Below you will find density and transverse speed of sound of 13 crystals that contain molybdenum. The numbers come from r2SCAN calculations run in the unnamed code. Unlike the other columns, mean atomic mass follows from the chemical formula alone.

```
crystal     structure  density (g/cm³)  transverse speed of sound (km/s)  mean atomic mass (u)
W5Mo4           P-3m1            15.24                              3.10                 144.8
AgPtW3Mo3        Pmmm            15.17                              2.72                 142.8
Pd3Mo          I4/mmm            11.66                              2.86                 103.8
NbMo2       CdI2 type             9.67                              3.18                  94.9
TiNbRhMo        F-43m             9.00                              3.23                  84.9
W2MoN3          P-6m2            13.74                              3.30                  84.3
Mo2AsN          P-6m2             9.06                              3.86                  70.2
ZrMoN            P3m1             7.91                              3.78                  67.1
Mo2SiC          P-6m2             7.72                              4.47                  58.0
NbAlMoC         P-6m2             6.81                              4.30                  57.0
WMoO6            Amm2             5.53                              3.29                  47.0
V2Mo2Si7Ge         Cm             5.90                              5.20                  46.9
WMo3O12         Im-3m             5.06                              5.01                  41.5
```

Sorting by transverse speed of sound mostly sorts by mean atomic mass in reverse: crystals with a higher transverse speed of sound generally show a lower mean atomic mass. The trend breaks for Mo2AsN and WMoO6. With 3.86 km/s against 3.29 km/s, the transverse speed of sound of Mo2AsN is higher, while its mean atomic mass of 70.2 u is higher than the 47.0 u of WMoO6. The transverse speed of sound is highest for V2Mo2Si7Ge, at 5.20 km/s, and lowest for AgPtW3Mo3, at 2.72 km/s.